**Table of maximum atomic spin moment and degree of spin polarisation near the Fermi level: crystals of two elements**

This memo covers 11 crystals of two elements. Their maximum atomic spin moment and degree of spin polarisation near the Fermi level were calculated with Quantum ESPRESSO using AM05, and the results are tabulated below. Relaxed structures from PBEsol served as the starting point for these calculations.

```
crystal             max. spin moment of an atom (μB)  degree of spin polarisation (%)
FeCo3 (Cu3Au type)                               2.4                            37.66
YCo5 (P6/mmm)                                    1.6                            78.05
Fe3Co5 (Pm)                                      2.6                            43.68
ScCo5 (P6/mmm)                                   1.6                            76.20
FeNi3 (Cu3Au type)                               2.8                            57.38
Fe2Pd (P-6m2)                                    2.9                            14.05
CoCu (P4/nmm)                                    1.5                            60.69
FeCo (Cmmm)                                      2.6                            63.51
FeCo (CsCl type)                                 2.7                            53.81
CoCu3 (Cmmm)                                     1.5                            52.32
MoO2 (P4_2/mnm)                                  1.0                            30.20
```

For maximum atomic spin moment, the extremes are Fe2Pd at 2.9 μB and MoO2 at 1.0 μB, the former being the largest and the latter the smallest in the table. For this set of crystals, knowing the maximum atomic spin moment gives little guide to the degree of spin polarisation near the Fermi level. For the 6 entries that contain iron, the mean maximum atomic spin moment is 2.7 μB. The remaining entries have a mean of 1.4 μB.